Computed change in volume per atom, distance to the site's neighbours and density of states near the Fermi level of point defects in crystals that contain nickel

This table covers 15 point defects in crystals that contain nickel. Their change in volume per atom, distance to the site's neighbours and density of states near the Fermi level were obtained from calculations with PBEsol in VASP.

| crystal | crystal structure | defect | change in volume (%) | mean distance to neighbours (Å) | DOS within 0.4 eV of the Fermi level (states/eV per atom) |
|---|---|---|---|---|---|
| CoNiSi4 | P4/mmm | 6.25% Ge | 1.0 | 2.5568 | 0.20 |
| Be4NiSi | F-43m | Ge-doped, cell of 24 atoms | 6.7 | 2.2037 | 0.26 |
| CoNi2PdSi4 | Pm | 25% Pt | 3.4 | 2.4184 | 0.28 |
| MnNiSb | half-Heusler | 25% Ge | -4.0 | 2.4240 | 0.31 |
| Al4Ni3Cu | R-3m | 25% Ga | 0.2 | 2.6605 | 0.33 |
| Al2NiRu | Heusler | Ga-doped, cell of 32 atoms | 0.1 | 2.5286 | 0.37 |
| Al5Ni | C2/m | 3.33% Ge, +4.5% biaxial strain in the (001) plane | -0.2 | 2.8424 | 0.40 |
| TaNi2 | I4/mmm | 11.1% Ti | -0.6 | 2.5611 | 0.49 |
| NiS2 | Pa-3 | 12.5% Sn | 6.2 | 2.6060 | 0.67 |
| ZrNi5 | F-43m | 20% Ag | 6.3 | 2.8255 | 0.69 |
| NiS | NiAs type | 5.56% Au | 2.8 | 2.5411 | 0.70 |
| Fe5Ni3 | C222 | 5% Zn, +2% biaxial strain in the (001) plane | 0.4 | 2.5290 | 1.03 |
| ScNi5 | P6/mmm | 10% Mn | 1.7 | 2.3821 | 1.12 |
| Ti2Ni | antifluorite | Mn-doped, cell of 24 atoms | -0.1 | 2.4538 | 1.51 |
| Ni7Ag | Fm-3m | 3.57% Co | 0.0 | 2.5021 | 1.53 |

No consistent trend connects the distance to the site's neighbours with the change in volume per atom in this table. The distance to the site's neighbours is largest for Al5Ni with 3.33% Ge, with 2.8424 Å, and smallest for Ge-doped Be4NiSi, with 2.2037 Å.